Values of degree of spin polarisation near the Fermi level, net spin moment per atom and density of states near the Fermi level in crystals that contain cobalt

For 12 crystals that contain cobalt I have put together the degree of spin polarisation near the Fermi level, net spin moment per atom and density of states near the Fermi level below. None of these numbers are measured. They come from vdW-DF calculations run in SIESTA. The crystal structures themselves had been relaxed beforehand with a different method, PBE.

<table>
<tr><th>crystal</th><th>structure</th><th>degree of spin polarisation (%)</th><th>net moment per atom (μB)</th><th>DOS within 0.2 eV of the Fermi level (states/eV per atom)</th></tr>
<tr><td>Mn3CoNi4</td><td>Cmmm</td><td>36.55</td><td>1.8</td><td>0.8</td></tr>
<tr><td>FeCoNi</td><td>P2/m</td><td>63.70</td><td>1.7</td><td>0.8</td></tr>
<tr><td>FeCoPt</td><td>I4mm</td><td>58.67</td><td>1.6</td><td>0.9</td></tr>
<tr><td>Co5Ir</td><td>Amm2</td><td>26.73</td><td>1.4</td><td>1.1</td></tr>
<tr><td>Co4CuPd</td><td>P4/mmm</td><td>79.46</td><td>1.3</td><td>1.5</td></tr>
<tr><td>MnCo3</td><td>Pmmm</td><td>4.52</td><td>1.1</td><td>1.6</td></tr>
<tr><td>CrCo3</td><td>R-3m</td><td>26.45</td><td>0.9</td><td>1.5</td></tr>
<tr><td>CoNi2Pt</td><td>P4mm</td><td>70.17</td><td>0.8</td><td>1.3</td></tr>
<tr><td>CoNi2Pd</td><td>P-6m2</td><td>72.25</td><td>0.8</td><td>1.3</td></tr>
<tr><td>CoCu</td><td>WC type</td><td>66.69</td><td>0.8</td><td>1.0</td></tr>
<tr><td>TiCo</td><td>CsCl type</td><td>21.33</td><td>0.4</td><td>1.1</td></tr>
<tr><td>Fe2CoNiB4</td><td>Pm</td><td>55.35</td><td>0.2</td><td>0.5</td></tr>
</table>

The density of states near the Fermi level is highest for MnCo3 (1.6 states/eV per atom) and lowest for Fe2CoNiB4 (0.5 states/eV per atom). The net spin moment per atom does not follow the density of states near the Fermi level in any obvious way in this set. Averaged over the 3 crystals that contain iron, the density of states near the Fermi level is 0.7 states/eV per atom. For the remaining crystals the mean is 1.2 states/eV per atom.